Band gap and electron affinity in a set of films with (110) faces

We list 9 films with (110) faces in the table below. Each row shows the band gap and electron affinity of one crystal. These values were computed with optB88-vdW in CP2K. The crystal structures had been relaxed beforehand with a different method, PBE.

```
crystal        crystal structure             film  band gap (eV)  electron affinity (eV)
Li3Sb(110)                 Fm-3m           13.9 Å          1.124                   2.947
NaS2(110)                  I-42d            3.4 Å          2.220                   2.923
GeSn(110)            zinc blende  4.4 Å, H-capped          1.439                   3.704
GaAs(110)            zinc blende            4.1 Å          1.395                   3.945
ScN(110)               rock salt            9.6 Å          0.544                   3.196
K3GaP2(110)                 C2/c           21.8 Å          0.994                   2.596
BaSrO2(110)               P4/mmm            5.4 Å          1.565                   1.590
SiC(110)             zinc blende  9.3 Å, H-capped          2.281                   3.073
In2Ge2O7(110)               C2/m           16.0 Å          1.410                   6.302
```

Among these crystals, the band gap is largest for SiC(110) (2.281 eV). It is smallest for ScN(110) (0.544 eV). Knowing the electron affinity of a crystal here says little about its band gap.